The table below gathers 13 point defects in crystals that contain germanium and gives their density of states near the Fermi level and defect formation energy, all calculated with PBEsol in VASP 6.6.1.

```
crystal    crystal structure                                                                     defect  DOS within 0.4 eV of the Fermi level (states/eV per atom)  defect formation energy (eV)
WMoSi2Ge2               P4mm                                                W vacancy, cell of 23 atoms                                                       0.25                         2.806
SiGe2Sn                  R3m                                               Sn vacancy, cell of 27 atoms                                                       0.25                         1.815
Ge3Sn                 P6_3mc                       Ge vacancy (next to 3 Ge and 1 Sn), cell of 31 atoms                                                       0.24                         1.638
YTiGe                 P4/nmm                                         Y-on-Ti antisite, cell of 24 atoms                                                       1.07                         0.870
Ti4Si3Ge                P2/m                          Ti-on-Si antisite (site 2 of 3), cell of 32 atoms                                                       0.69                         0.830
MnAlGe                P4/nmm                                        Al-on-Ge antisite, cell of 24 atoms                                                       0.52                         0.234
Si7Ge2C                   Cm                          Ge-on-Si antisite (site 5 of 7), cell of 30 atoms                                                       0.08                         0.166
Cu6GeSn                 Pmm2                                        Sn-on-Ge antisite, cell of 32 atoms                                                       0.25                         0.109
Si2GeSn                 P3m1                                        Si-on-Ge antisite, cell of 36 atoms                                                       0.09                         0.043
Ge7Sn                   Amm2                          Sn-on-Ge antisite (site 5 of 5), cell of 32 atoms                                                       0.07                         0.010
Si2GeC                   R3m                           C-on-Si antisite (next to 1 C), cell of 28 atoms                                                       0.09                        -0.017
Si2Ge3Sn                P3m1                          Ge-on-Si antisite (site 1 of 2), cell of 24 atoms                                                       0.09                        -0.080
Ge                  I4_1/amd  O interstitial, +0.5% biaxial strain in the (001) plane, cell of 33 atoms                                                       0.03                        -1.431
```

In most cases, the crystals with the higher defect formation energy are also the ones with the higher density of states near the Fermi level. The trend does not always hold. The W vacancy in WMoSi2Ge2 has a higher defect formation energy than the Y-on-Ti antisite in YTiGe (2.806 eV against 0.870 eV), yet its density of states near the Fermi level is lower: 0.25 states/eV per atom compared with 1.07 states/eV per atom.

Another counterexample comes from the Sn vacancy in SiGe2Sn and the Ti-on-Si antisite in Ti4Si3Ge. Although the Sn vacancy in SiGe2Sn has a higher defect formation energy (1.815 eV versus 0.830 eV), its density of states near the Fermi level is lower than that of the Ti-on-Si antisite in Ti4Si3Ge, at 0.25 states/eV per atom against 0.69 states/eV per atom. At one end of the range stands the Y-on-Ti antisite in YTiGe, whose density of states near the Fermi level of 1.07 states/eV per atom is the highest here. At the other end is the O interstitial in Ge, with 0.03 states/eV per atom.